The following table contains the density and mean nearest-neighbour distance of 7 crystals of space group Pmmn that contain nitrogen. These values were obtained by calculation with PET-OMAD-S, run in UPET. The mean atomic mass was determined from the chemical formula and not from the calculations.

| crystal | density (g/cm³) | mean atomic mass (u) | mean nearest-neighbour distance (Å) |
|---|---|---|---|
| ScAlN2 | 4.24 | 25 | 2.07 |
| Sc4AlInN6 | 5.12 | 34 | 2.16 |
| YScN2 | 5.28 | 40 | 2.28 |
| YInN2 | 7.19 | 58 | 2.34 |
| Nb3CN2 | 8.23 | 53 | 2.17 |
| HfTiN2 | 10.14 | 64 | 2.15 |
| ZrHfN2 | 10.71 | 74 | 2.25 |

Crystals with a higher density tended to have a higher mean atomic mass as well. One exception was Nb3CN2, whose density of 8.23 g/cm³ was higher than the 7.19 g/cm³ of YInN2, while its mean atomic mass, 53 u, was lower than that of YInN2, 58 u. YInN2 was the less dense of the two even though its atoms were heavier than those of Nb3CN2. The reason was that they took up more room, with a volume per atom of 13.38 Å³ against 10.72 Å³. Of the crystals in the table, ZrHfN2 had the highest density, at 10.71 g/cm³, and ScAlN2 the lowest, at 4.24 g/cm³.